**Crystals that contain oxygen: calculated electronic permittivity and band gap**

Listed below are 7 crystals that contain oxygen together with their electronic permittivity and band gap. These values were obtained from calculations with LDA performed in Quantum ESPRESSO. The calculations used structures that had previously been relaxed with PBE+D3(BJ). The mean atomic mass required no calculation of the crystal and was obtained from the formula alone.

```
crystal         electronic relative permittivity  band gap (eV)  mean atomic mass (u)
LiHO (P4/nmm)                              2.426          4.142                     8
LiHO (P2_1/m)                              2.724          4.389                     8
NaHO (P2_1/m)                              2.501          3.191                    13
CaH2O2 (P-3m1)                             2.802          4.052                    15
CdH2O2 (P-3m1)                             3.707          1.458                    29
RbHO (P2_1/m)                              2.552          2.953                    34
BiBrO (P4/nmm)                             6.985          2.038                   102
```

In most cases, a larger band gap was accompanied by a lower mean atomic mass. An exception to this tendency was CaH2O2: its band gap was larger than that of NaHO (4.052 eV against 3.191 eV), yet its mean atomic mass was higher (15 u against 13 u). Among these crystals, CdH2O2 had the smallest band gap (1.458 eV) and LiHO (P2_1/m) the largest (4.389 eV).